Below are the band gaps of 12 crystals that contain tellurium. The values are results of HSE06@PBE calculations carried out with GPAW. Before the calculations, the structures were relaxed using PBEsol. The column of mean atomic mass is derived from the formula of each crystal rather than calculated.

```
crystal,structure,band gap (eV),mean atomic mass (u)
Ba3TeO2,I4/mmm,2.1,95
BeTe,wurtzite,2.8,68
Mg6TeSe3S2,P3m1,2.2,48
KGaTeS,R3m,1.6,67
K3TeF,Pm-3m,3.4,53
Mg3Te2S,P3m1,2.5,60
Zn5Te4Se,I-4,2.2,92
Zn4Te3S,P-43m,2.0,85
Cd5PbTeSe2S3,Cm,1.3,96
Mg2Cd4Te3Se3,P3m1,1.3,93
Zn2CdTe3,I-4m2,1.9,104
Mg2Te3O8,C2/c,4.7,43
```

Separating the 3 crystals that contain cadmium from the others gives mean band gaps of 1.5 eV and 2.6 eV, respectively. There is a tendency for the band gap to be smaller in crystals whose mean atomic mass is higher. The trend is broken by Ba3TeO2 and KGaTeS. With 95 u, Ba3TeO2 has a higher mean atomic mass than KGaTeS with 67 u, but the band gap of Ba3TeO2 (2.1 eV) is larger than that of KGaTeS (1.6 eV).